The following table reports calculated band gaps for 11 crystals of space group Pnma. The calculations were made with LDA, and VASP was used throughout. All structures used here were first relaxed with PBE. It should be understood that the mean atomic mass follows from the formula and is not a calculated result.

| crystal | band gap (eV) | mean atomic mass (u) |
|---|---|---|
| Nb3C2 | 0.000 | 60.55 |
| CoAs | 0.000 | 66.93 |
| TiSi | 0.000 | 37.98 |
| V3C2 | 0.000 | 35.37 |
| BiSeI | 1.444 | 138.28 |
| In2SiO5 | 1.958 | 42.21 |
| TiSO5 | 2.098 | 22.85 |
| Ga2SiO5 | 3.055 | 30.94 |
| GeF2 | 3.641 | 36.88 |
| Al2SiO5 | 4.798 | 20.26 |
| MgSiO3 | 5.416 | 20.08 |

Down one group of the periodic table, with all other elements unchanged, the band gap falls steadily: Al2SiO5 4.798 eV, Ga2SiO5 3.055 eV, In2SiO5 1.958 eV. As a rule, the mean atomic mass and the band gap move in opposite directions in this table, although individual crystals may depart from this. The tendency does not hold for In2SiO5 and V3C2. With a mean atomic mass of 42.21 u, In2SiO5 lies above V3C2 at 35.37 u, yet the band gap of In2SiO5 is larger, with 1.958 eV against 0.000 eV. Averaged over the 5 crystals that contain oxygen, the band gap amounts to 3.465 eV. For the others, the average is 0.848 eV.